We now look at 6 point defects in crystals that contain aluminium. Their maximum atomic spin moment and gap between filled and empty levels, as given below, come from PBEsol calculations carried out in Quantum ESPRESSO.

```
crystal,crystal structure,defect,max. spin moment of an atom (μB),gap between filled and empty levels (eV)
AlGaIn2O6,Cm,"In vacancy (4-fold site), cell of 29 atoms",0.636,0.076
Al3AsP2,C222,"Ti-doped, cell of 24 atoms",0.634,0.000
AlGa4Sb5,R3m,"Ga vacancy (site 3 of 4), cell of 29 atoms",0.089,0.000
Al3InO6,R3,8.33% N,0.543,0.265
Al2GaInP4,R3m,"Al vacancy (site 2 of 2), cell of 31 atoms",0.204,0.000
AlGa5N6,R3,10% Fe,3.429,0.846
```

There is a general tendency for the gap between filled and empty levels to be larger in crystals whose maximum atomic spin moment is larger. An exception appears with the In vacancy in AlGaIn2O6 and Al3InO6 with 8.33% N. The gap between filled and empty levels of the In vacancy in AlGaIn2O6 is smaller (0.076 eV, against 0.265 eV for Al3InO6 with 8.33% N), even though the In vacancy in AlGaIn2O6 has the larger maximum atomic spin moment (0.636 μB, against 0.543 μB).